# Table of electron affinity, ionisation energy and band gap for films with (11-20) faces

The table below lists the electron affinity, ionisation energy and band gap of 9 films with (11-20) faces, calculated with PBEsol in GPAW 26.7.0.

```
crystal              crystal structure                    film  electron affinity (eV)  ionisation energy (eV)  band gap (eV)
CsRb2K3Br6(11-20)                    –  7 Å, Rb at the surface                   1.727                     5.6          3.896
KBrF6(11-20)                       R-3                  11.3 Å                   4.772                     8.5          3.714
Zn2PI(11-20)                       R3m                   6.0 Å                   3.633                     5.6          1.997
LuCuS2(11-20)                     P3m1                   3.8 Å                   3.214                     5.2          1.992
GaP(11-20)                    wurtzite                   3.8 Å                   3.759                     5.7          1.961
InTlS2(11-20)                 P6_3/mmc                   7.7 Å                   3.992                     5.4          1.366
MgCdTeS(11-20)                       –  8 Å, Te at the surface                   3.749                     5.1          1.335
Ga2In2SbAsP2(11-20)                  –  8 Å, Sb at the surface                   3.636                     4.9          1.307
Mg5Si5As8P2(11-20)                   –  10 Å, P at the surface                   4.311                     4.8          0.460
```

Crystals with a larger band gap generally have a higher ionisation energy as well. Against this tendency, the ionisation energy of CsRb2K3Br6(11-20) is lower than that of GaP(11-20), 5.6 eV as opposed to 5.7 eV, even though CsRb2K3Br6(11-20) has the larger band gap of the two (3.896 eV as opposed to 1.961 eV). The largest band gap belongs to CsRb2K3Br6(11-20) (3.896 eV), the smallest to Mg5Si5As8P2(11-20) (0.460 eV). The 4 crystals that contain phosphorus have a mean band gap of 1.431 eV, compared with 2.461 eV for the rest.